### Results for crystals of space group P4mm that contain sulfur: density, mean nearest-neighbour distance and formation energy

We calculated the density, mean nearest-neighbour distance and formation energy of 11 crystals of space group P4mm that contain sulfur with r2SCAN, using VASP 6.6.1. The values are collected below.

```
crystal      density (g/cm³)  mean nearest-neighbour distance (Å)  formation energy (eV/atom)
Cu3S2                   5.59                                 2.29                     -0.1819
Ba2TiSnS6               4.08                                 2.52                     -1.5204
Mg3Pb3Se4S2             6.02                                 2.71                     -0.9905
SrHfSb2S2               6.52                                 2.75                     -1.1483
Hg3Pb3Se4S2             8.57                                 2.80                     -0.3483
WMoS6                   3.26                                 2.21                     -0.1455
BaHfSb2S2               6.69                                 2.79                     -1.1411
BaTiS3                  4.13                                 2.54                     -1.9082
Ba3ZrTi2S9              4.17                                 2.59                     -1.9658
Zn3Pb3Se4S2             6.78                                 2.53                     -0.5049
HfPbSb2S2               7.81                                 2.70                     -0.6082
```

Hg3Pb3Se4S2 has the highest density, at 8.57 g/cm³. WMoS6 has the lowest, at 3.26 g/cm³. Crystals with a higher density mostly have a larger mean nearest-neighbour distance as well. The tendency does not hold for Zn3Pb3Se4S2 and Mg3Pb3Se4S2. With a density of 6.78 g/cm³ against 6.02 g/cm³, Zn3Pb3Se4S2 still has a mean nearest-neighbour distance of 2.53 Å, which is smaller than the 2.71 Å of Mg3Pb3Se4S2.